For 8 crystals that contain zirconium we compute the mean nearest-neighbour distance, Fermi velocity and density with r2SCAN in VASP 6.6.1. The table gives the values.

```
crystal   structure  mean nearest-neighbour distance (Å)  mean Fermi velocity (×10⁵ m/s)  density (g/cm³)
ZrWSiC          R3m                               2.3007                            3.24            8.988
ZrNi3    Cu3Au type                               2.6292                            1.18            8.635
Zr3Cu    Cu3Au type                               3.0420                            2.80            7.033
ZrMoN2       P4/mmm                               2.2266                            5.06            8.051
Zr3Hf         P-6m2                               3.1608                            3.53            8.095
ZrC       NiAs type                               2.3551                            6.72            6.567
ZrF2         I4/mmm                               2.3226                            2.73            5.642
ZrTa          P-3m1                               3.0035                            2.79           10.991
```

Comparing the Fermi velocity with the mean nearest-neighbour distance, we see no consistent pattern. The largest value of the mean nearest-neighbour distance belongs to Zr3Hf (3.1608 Å) and the smallest to ZrMoN2 (2.2266 Å).